For this screening we calculated the band gaps of 12 crystals that contain nitrogen using optB88-vdW as implemented in VASP 6.6.1, and the results are collected in the table. We took structures that had already been relaxed with LDA. The column with the mean atomic mass needs no calculation, since it follows from the chemical formula.

```
crystal,structure,mean atomic mass (u),band gap (eV)
Si2GeN4,P2_1/m,26,3.8
AlGa2N3,P3m1,35,2.6
ScGa2N3,P3m1,38,2.4
Sc2InN3,P3m1,41,1.9
Hf2GeN4,P2_1/m,69,1.6
GeSn2N4,P2_1/m,52,0.8
Ga2InN3,P3m1,49,0.4
MoN,P6_3mc,55,0.0
NbN,WC type,53,0.0
HfTiTaN3,P-3m1,75,0.0
HfTiTaN3,P3m1,75,0.0
Ga2SbN3,P3m1,51,0.0
```

Splitting the table helps here: crystals that contain germanium (3 of them) average 2.1 eV in band gap, the remaining ones 0.8 eV. Crystals with a higher mean atomic mass mostly have a smaller band gap, though the trend is not strict. Compare Hf2GeN4 with Ga2SbN3: the mean atomic mass is higher for Hf2GeN4 (69 u against 51 u), while the band gap is larger (1.6 eV against 0.0 eV).